Surface energy and work function for a set of films with (100) faces

The following values of surface energy and work function were computed for 10 films with (100) faces. All calculations were performed with PBE in Quantum ESPRESSO.

```
crystal       crystal structure    film  surface energy (J/m²)  work function (eV)
LaAl3Au(100)               I4mm   8.8 Å                  1.211                 4.0
ZnAuGe2(100)             Pmn2_1   6.0 Å                  0.280                 4.4
Al4CuRu(100)             P4/nmm   6.2 Å                  1.319                 4.3
CrO2(100)              P4_2/mnm   8.9 Å                  0.893                 6.1
YSc5N6(100)                C2/m  20.6 Å                  1.324                 3.8
TiPd(100)                  Pmma  11.5 Å                  1.735                 4.1
TiWO4(100)                 Cmmm  13.4 Å                  0.733                 4.8
ZrWTe8(100)                P422   6.6 Å                  0.146                 4.5
CdPtPb(100)              P4/nmm  11.8 Å                  0.524                 4.0
GePb2(100)                I-4m2   9.3 Å                  0.094                 3.8
```

If the crystals are sorted by surface energy, the values of work function show no recognisable trend.